## On the elastic constant C11, elastic constant C12, volume per atom and maximum zone-centre phonon frequency without LO shift of crystals of space group F-43m

Below are elastic constant C11, elastic constant C12, volume per atom and maximum zone-centre phonon frequency without LO shift of 8 crystals of space group F-43m, all computed with SevenNet-0 using SevenNet.

```
crystal	C11 (GPa)	C12 (GPa)	volume per atom (Å³)	max. phonon at Γ, no LO shift (cm⁻¹)
TaNbV4	265	179	15.140	164
CrFeCoGe	225	193	11.646	209
ScHfCo4	194	133	13.447	313
AlNiCu2	144	152	11.986	273
FeCoNi2	142	132	10.979	260
TiNiCu2	141	152	12.658	208
LiInIr4O8	107	113	12.498	461
HgSO4	28	30	26.887	1020
```

Broadly, a crystal with a higher elastic constant C12 has a lower maximum zone-centre phonon frequency without LO shift. This does not hold for CrFeCoGe and TaNbV4. Although CrFeCoGe has the higher elastic constant C12 (193 GPa against 179 GPa), its maximum zone-centre phonon frequency without LO shift of 209 cm⁻¹ is higher than the 164 cm⁻¹ of TaNbV4.